Calculations with EAM in LAMMPS gave the outward shift of the neighbours and maximum shift of a host atom listed here. The table holds 11 point defects in crystals that contain aluminium.

| crystal | crystal structure | defect | mean outward shift of neighbours (Å) | max. shift of a host atom (Å) |
|---|---|---|---|---|
| Al3CoNi2 | P-3m1 | Ni-on-Al antisite (next to 2 Co and 6 Ni), cell of 36 atoms | 0.05 | 0.08 |
| Al2Co | CdI2 type | Co-on-Al antisite, cell of 27 atoms | 0.04 | 0.09 |
| Al3Ag | Cu3Au type | Ag-on-Al antisite, cell of 32 atoms | 0.00 | 0.01 |
| Al5Ag3 | Amm2 | Al-on-Ag antisite (next to 4 Ag and 8 Al), cell of 32 atoms | -0.01 | 0.01 |
| AlCu3 | Cu3Au type | Cu-on-Al antisite, cell of 32 atoms | -0.02 | 0.02 |
| Al2Cu | Cmcm | Cu vacancy, cell of 35 atoms | -0.02 | 0.08 |
| AlNi | R-3m | Ni-on-Al antisite, cell of 32 atoms | -0.03 | 0.07 |
| Al7Cu | P2/m | Cu-on-Al antisite (site 5 of 5), cell of 32 atoms | -0.04 | 0.05 |
| Al6CuPt | P4/mmm | Cu vacancy, cell of 31 atoms | -0.04 | 0.10 |
| Al2Ni | CdI2 type | Ni vacancy, cell of 26 atoms | -0.06 | 0.07 |
| Al4Ni | R-3m | Ni vacancy, cell of 34 atoms | -0.08 | 0.09 |

Sorting by outward shift of the neighbours gives no clear order in maximum shift of a host atom. The two look unrelated in this set.